## Results for point defects in crystals that contain aluminium, change in volume per atom and distance to the site's neighbours

For 10 point defects in crystals that contain aluminium I computed the change in volume per atom and distance to the site's neighbours with PET-OMat-S in UPET, and the results are collected in the table below.

| crystal | crystal structure | defect | change in volume (%) | mean distance to neighbours (Å) |
|---|---|---|---|---|
| AlGa5N6 | R3 | 16.7% O | 4.14 | 2.05 |
| Sc5Al3N8 | P-6m2 | 12.5% C | 1.78 | 2.15 |
| ZrAlN2 | P-3m1 | 12.5% C | 2.05 | 2.22 |
| AlN | rock salt | S-doped, cell of 32 atoms | 4.50 | 2.22 |
| AlAs | zinc blende | 3.7% Zn | 0.01 | 2.47 |
| GaAlAs2 | Pmn2_1 | S-doped, cell of 32 atoms | −0.40 | 2.50 |
| AlGaAsP | R3m | Cd-doped, cell of 28 atoms | 1.50 | 2.59 |
| Al2HgS4 | P-42m | 12.5% Cl | 8.01 | 2.67 |
| AlGa2Sb3 | Cm | 16.7% Te | 2.41 | 2.81 |
| NbAl3 | I4/mmm | 3.7% In | 1.18 | 2.90 |

The distance to the site's neighbours does not follow the change in volume per atom in any clear way in this set. The mean change in volume per atom is 0.37 % over the 3 crystals that contain arsenic and 3.44 % over the others.